Crystals that contain antimony: calculated formation energy and effective hole mass

The formation energy and effective hole mass of 10 crystals that contain antimony were calculated with rev-vdW-DF2, using VASP 6.6.1, and are collected in the table. Whether each of these crystals can actually be made is not shown by such calculations. Some are known only on paper.

```
crystal	structure	formation energy (eV/atom)	hole mass (mₑ)
GeBi3SbS7	P3m1	-0.42	0.417
WSiSb2O8	Pm	-1.96	1.630
GeBiSbTe4	C2/m	-0.15	0.063
InGe2SbS5	P3m1	-0.44	1.223
BiSb3S6	Cm	-0.36	1.296
BiSb5Te3Se4S2	P1	-0.22	0.219
ScSb3Te2Se4	Cm	-0.58	0.652
ScSnSbTe4	R3m	-0.56	0.385
Sb6Te3Se4S2	P-1	-0.20	0.212
BiSbS2I2	Pmn2_1	-0.60	0.596
```

The data show a tendency for the effective hole mass to be smaller in crystals whose formation energy is higher. Comparing BiSb3S6 with ScSnSbTe4 gives a counterexample. The formation energy of BiSb3S6 (−0.36 eV/atom) exceeds that of ScSnSbTe4 (−0.56 eV/atom), while the effective hole mass of BiSb3S6 (1.296 mₑ) is larger than that of ScSnSbTe4 (0.385 mₑ). Another exception is found in InGe2SbS5 relative to BiSbS2I2: the formation energy is higher for InGe2SbS5 (−0.44 eV/atom versus −0.60 eV/atom), whereas the effective hole mass is larger for InGe2SbS5 (1.223 mₑ versus 0.596 mₑ). With −0.15 eV/atom, GeBiSbTe4 shows the highest formation energy of the crystals listed, whereas WSiSb2O8 shows the lowest formation energy, −1.96 eV/atom.